### Mean nearest-neighbour distance and surface energy for a set of films with (11-20) faces

The table lists mean nearest-neighbour distance and surface energy for 7 films with (11-20) faces, calculated with PET-MAD-S 1.6+D3(BJ) in UPET 0.3.1.

```
crystal            crystal structure   film  mean nearest-neighbour distance (Å)  surface energy (J/m²)
KZnP(11-20)                 P6_3/mmc  8.1 Å                                 2.54                    0.8
Ga2InSbAs2(11-20)               P3m1  6.4 Å                                 2.52                    0.6
Sr2SO(11-20)                    R-3m  7.9 Å                                 2.50                    0.9
GaAlAs2(11-20)                  P3m1  6.0 Å                                 2.42                    0.9
RbLaF4(11-20)                   R-3m  6.2 Å                                 2.39                    0.6
BeSe(11-20)                 wurtzite  7.3 Å                                 2.16                    0.7
Al2CS(11-20)                     R3m  3.4 Å                                 2.00                    0.9
```

KZnP(11-20) has the largest mean nearest-neighbour distance, at 2.54 Å. Al2CS(11-20) has the smallest, at 2.00 Å. Sorting the entries by surface energy does not produce any clear trend in mean nearest-neighbour distance.